# Computed change in volume per atom and distance to the site's neighbours of selected point defects in crystals that contain oxygen

For 14 point defects in crystals that contain oxygen, the change in volume per atom and distance to the site's neighbours were calculated with SIESTA at the PBE+D3(BJ) level. The results are given in the table.

| crystal | crystal structure | defect | change in volume (%) | mean distance to neighbours (Å) |
|---|---|---|---|---|
| LaAuO2 | P6_3/mmc | 12.5% Cd | -1.6 | 2.387 |
| Cu2O | Pn-3m | N-doped, cell of 24 atoms | -0.6 | 1.805 |
| MgZn5O6 | P31m | F-doped, cell of 36 atoms | 1.8 | 2.189 |
| LiO | P6_3/mmc | N-doped, cell of 32 atoms | 0.9 | 1.445 |
| IClO | R-3 | N-doped, cell of 36 atoms | 0.0 | 2.062 |
| ZnCd3O4 | P-43m | Al-doped, cell of 32 atoms | -0.8 | 1.821 |
| Ca3SiO | Imma | 16.7% In | 0.7 | 2.619 |
| Zn3CdO4 | R3m | Li-doped, cell of 32 atoms | -0.9 | 1.996 |
| Na2O | antifluorite | Mg-doped, cell of 48 atoms | 0.7 | 2.110 |
| ZnO | zinc blende | 12.5% Cl | 8.2 | 2.368 |
| Mg3ZnO4 | Pm-3m | Li-doped, cell of 32 atoms | -1.1 | 2.148 |
| Si3SnO8 | Cmmm | Sb-doped, cell of 24 atoms | 10.0 | 2.099 |
| Mg3Zn5O8 | Imm2 | Cd-doped, cell of 32 atoms | 2.1 | 2.182 |
| CsHSO4 | P2_1/c | N-doped, cell of 28 atoms | 1.4 | 1.365 |

Within this table, the distance to the site's neighbours shows no recognisable trend with the change in volume per atom.